Using the unnamed code with r2SCAN+D3(BJ), we computed the volumes per atom of 9 crystals of space group P6_3mc that contain carbon. The results are listed in the table. Unlike the other columns, the mean atomic mass did not come from the calculations, since it follows from the formula alone.

| crystal | volume per atom (Å³) | mean atomic mass (u) |
|---|---|---|
| CuCSN | 16.6 | 30.41 |
| NbBiC2 | 19.1 | 81.48 |
| VBiC2 | 17.1 | 70.99 |
| TaBiC2 | 19.1 | 103.49 |
| CuCNO | 11.9 | 26.39 |
| ZrSiC2 | 13.2 | 35.83 |
| SiC | 10.2 | 20.05 |
| CuSeCN | 19.1 | 42.13 |
| MoSiC2 | 11.5 | 37.01 |

Averaged over the 3 crystals that contain silicon, the volume per atom was 11.6 Å³. For the other crystals it was 17.2 Å³. Crystals with a higher mean atomic mass tended to have a larger volume per atom as well. An exception to this was MoSiC2: its mean atomic mass (37.01 u) was higher than that of CuCSN (30.41 u), but its volume per atom (11.5 Å³) was smaller than that of CuCSN (16.6 Å³).